Films with (001) faces: calculated minimum direct gap and electron affinity

We calculated the minimum direct gap and electron affinity of 8 films with (001) faces with PBE, using GPAW, and the results are collected in the table.

```json
[
  {"crystal": "TiS2(001)", "crystal structure": "Fd-3m", "film": "9.6 Å", "minimum direct gap (eV)": 0.20, "electron affinity (eV)": 5.7},
  {"crystal": "GeO2(001)", "crystal structure": "–", "film": "7 Å, Ge at the surface", "minimum direct gap (eV)": 0.45, "electron affinity (eV)": 6.6},
  {"crystal": "CaSnO3(001)", "crystal structure": "Pnma", "film": "11.2 Å", "minimum direct gap (eV)": 1.46, "electron affinity (eV)": 4.6},
  {"crystal": "SrTe(001)", "crystal structure": "–", "film": "13 Å, Sr at the surface", "minimum direct gap (eV)": 1.92, "electron affinity (eV)": 2.6},
  {"crystal": "Hf5Se2O8(001)", "crystal structure": "–", "film": "13 Å, Se at the surface", "minimum direct gap (eV)": 2.17, "electron affinity (eV)": 4.0},
  {"crystal": "MgTi2O5(001)", "crystal structure": "Cmcm", "film": "5.1 Å", "minimum direct gap (eV)": 3.07, "electron affinity (eV)": 3.3},
  {"crystal": "MgH2(001)", "crystal structure": "rutile", "film": "15.0 Å", "minimum direct gap (eV)": 4.04, "electron affinity (eV)": 2.0},
  {"crystal": "Na3HF2(001)", "crystal structure": "C2/m", "film": "6.3 Å", "minimum direct gap (eV)": 4.31, "electron affinity (eV)": 0.8}
]
```

Of all the crystals listed, GeO2(001) has the largest electron affinity (6.6 eV) and Na3HF2(001) the smallest (0.8 eV). If we compare the minimum direct gap with the electron affinity, the one generally rises as the other falls, though not in every case. The tendency does not always hold. For GeO2(001) the minimum direct gap is 0.45 eV, for TiS2(001) it is 0.20 eV. The electron affinity of GeO2(001) is 6.6 eV, which is larger than the 5.7 eV of TiS2(001). The 4 crystals that contain oxygen have a mean electron affinity of 4.6 eV, the others one of 2.8 eV.